Calculated transverse speed of sound, elastic constant C44 and density for crystals of space group R-3m that contain carbon

This table lists transverse speed of sound, elastic constant C44 and density for 11 crystals of space group R-3m that contain carbon, all calculated with PET-OMat-S in UPET.

| crystal | transverse speed of sound (km/s) | C44 (GPa) | density (g/cm³) |
|---|---|---|---|
| Zr2Nb2WC5 | 4.35 | 189 | 8.60 |
| ScTaC2 | 4.42 | 173 | 8.81 |
| ErNbC2 | 4.01 | 161 | 9.03 |
| Ti4TaC5 | 5.05 | 185 | 6.89 |
| Hf3NbC4 | 3.90 | 190 | 11.49 |
| Zr2Nb2CrC5 | 4.86 | 175 | 6.94 |
| TaCr4C5 | 4.10 | 165 | 8.19 |
| Zr3V2CN4 | 4.43 | 144 | 6.75 |
| Al2CO | 5.95 | 102 | 3.35 |
| Zr3TaC4 | 4.56 | 187 | 8.33 |
| VMoC2 | 5.01 | 203 | 7.31 |

The highest density in the table belongs to Hf3NbC4, at 11.49 g/cm³, and the lowest to Al2CO, at 3.35 g/cm³. Crystals with a higher transverse speed of sound mostly have a lower density. VMoC2 and Zr3V2CN4 don't follow the trend. The transverse speed of sound of VMoC2 is 5.01 km/s, that of Zr3V2CN4 4.43 km/s, yet VMoC2 has the higher density: 7.31 g/cm³ against 6.75 g/cm³. ScTaC2 and TaCr4C5 don't follow it either: ScTaC2 has the higher transverse speed of sound, 4.42 km/s to 4.10 km/s for TaCr4C5, but a density of 8.81 g/cm³, which is higher than the 8.19 g/cm³ of TaCr4C5. The 4 crystals that contain niobium have a mean density of 9.02 g/cm³, the rest 7.09 g/cm³.